Films with (101) faces that contain sulfur and their mean nearest-neighbour distance and band gap

Below you will find 13 films with (101) faces that contain sulfur. Their mean nearest-neighbour distance and band gap were computed with PBEsol in the unnamed plane-wave code.

| crystal | crystal structure | film | mean nearest-neighbour distance (Å) | band gap (eV) |
|---|---|---|---|---|
| Ge3S2O4(101) | – | 7 Å, S at the surface | 1.9476 | 1.0 |
| Cu2PS4(101) | I-42m | 13.8 Å | 2.1034 | 0.0 |
| TlNi2SO(101) | – | 7 Å, O at the surface | 2.1224 | 0.0 |
| Zr5S2O8(101) | – | 15 Å, S at the surface | 2.1635 | 2.1 |
| ZnGa2S4(101) | I-42m | 18.6 Å | 2.2584 | 1.9 |
| ZrSO(101) | P4/nmm | 9.3 Å | 2.2616 | 1.3 |
| TlNi2S2(101) | – | 7 Å, S at the surface | 2.2901 | 0.0 |
| V5S4(101) | I4/m | 8.8 Å | 2.2912 | 0.0 |
| SrAlGaS4(101) | P4/nbm | 9.2 Å | 2.3111 | 2.4 |
| LiCuS(101) | P4_2/mmc | 9.5 Å | 2.3166 | 0.8 |
| TlNi2SeS(101) | – | 7 Å, Se at the surface | 2.3408 | 0.0 |
| TlNi2TeS(101) | – | 7 Å, Te at the surface | 2.3690 | 0.0 |
| SrCu2S2(101) | I4/mmm | 10.7 Å | 2.4249 | 0.7 |

Among these crystals, SrCu2S2(101) has the largest mean nearest-neighbour distance (2.4249 Å) and Ge3S2O4(101) the smallest (1.9476 Å). We do not see any clear link between band gap and mean nearest-neighbour distance for these crystals.